## Computed densities of states near the Fermi level for crystals of space group Cmcm

Calculated values of densities of states near the Fermi level for 11 crystals of space group Cmcm are collected in the table. The calculations used LDA in Quantum ESPRESSO 7.5. All structures come from an earlier relaxation with r2SCAN, a different method. The mean atomic mass is not a result of the calculations but follows directly from the formula.

```
crystal  DOS within 0.2 eV of the Fermi level (states/eV per atom)  mean atomic mass (u)
LaAu                                                          0.75                 167.9
Re3B                                                          0.56                 142.4
TaGe                                                          0.63                 126.8
HfAl                                                          0.58                 102.7
Ti2Ta                                                         1.35                  92.2
YGe                                                           0.52                  80.8
TiGe                                                          0.52                  60.2
Ti2V                                                          1.44                  48.9
SrCuO2                                                        0.17                  45.8
AlMoB                                                         0.24                  44.6
TiAl                                                          0.79                  37.4
```

Comparing the mean atomic mass with the density of states near the Fermi level row by row gives no clear pattern. Taking the 4 crystals that contain titanium as one group, their mean density of states near the Fermi level is 1.02 states/eV per atom, against 0.49 states/eV per atom for the rest. With 1.44 states/eV per atom, Ti2V has the highest density of states near the Fermi level in the table, while SrCuO2 has the lowest, 0.17 states/eV per atom.